The following table holds the net spin moments per atom of 9 crystals that contain tellurium. The values come from calculations in GPAW with revPBE. The crystal structures were relaxed beforehand with PBE. The column of mean atomic mass is derived from the formula alone.

| crystal | structure | net moment per atom (μB) | mean atomic mass (u) |
|---|---|---|---|
| Cr2Te3 | R-3 | 1.213 | 97.4 |
| VCr3Te6 | R-3 | 1.105 | 97.3 |
| MnTe2 | Pa-3 | 1.084 | 103.4 |
| VCrTe3 | R-3 | 1.012 | 97.1 |
| V3CrTe6 | R-3 | 0.909 | 97.0 |
| V2Te3 | R-3 | 0.809 | 96.9 |
| NaCrTe2 | R-3m | 0.750 | 82.5 |
| Zn2CrTe3 | Imm2 | 0.667 | 94.3 |
| CaMnTe2 | C2/m | 0.000 | 87.6 |

Of all entries, Cr2Te3 has the largest net spin moment per atom (1.213 μB) and CaMnTe2 the smallest net spin moment per atom (0.000 μB). The mean atomic mass and the net spin moment per atom tend to rise together: where the mean atomic mass is higher, the net spin moment per atom is mostly larger as well.

The tendency does not hold for MnTe2 compared with Cr2Te3. Although the mean atomic mass of MnTe2 is higher, at 103.4 u against 97.4 u, its net spin moment per atom of 1.084 μB is smaller than the 1.213 μB of Cr2Te3. Splitting the table gives 6 crystals that contain chromium, with a mean net spin moment per atom of 0.943 μB. The other crystals average 0.631 μB.